### Band gaps of crystals that contain iodine

Listed here are 8 crystals that contain iodine with their band gaps. The values come from calculations with PBE+D3(BJ), run in CP2K 2026.2. All structures were first relaxed with PBEsol. Being fixed by the formula, the mean atomic mass is listed for reference and was not calculated.

| crystal | band gap (eV) | mean atomic mass (u) |
|---|---|---|
| CsRbSr2I6 (P4/mmm) | 3.55 | 116 |
| CaHgI3 (R3c) | 0.00 | 124 |
| Cs2NaInI6 (P4/mmm) | 0.00 | 117 |
| Cs2AuSbI6 (P4/mmm) | 0.00 | 135 |
| K2Ge2I3Br3 (Cm) | 0.64 | 84 |
| Cs2LiGaI6 (P4/mmm) | 0.00 | 110 |
| Cd2P3I (C2/c) | 1.14 | 74 |
| K4I3Cl (Pm-3m) | 4.18 | 72 |

CsRbSr2I6 and Cs2NaInI6 have nearly the same mean atomic mass, 116 u and 117 u, but clearly different band gaps, 3.55 eV and 0.00 eV. In most cases, a crystal whose mean atomic mass is higher has a smaller band gap. Against the trend, CsRbSr2I6 combines a higher mean atomic mass than K2Ge2I3Br3 (116 u versus 84 u) with a larger band gap (3.55 eV versus 0.64 eV).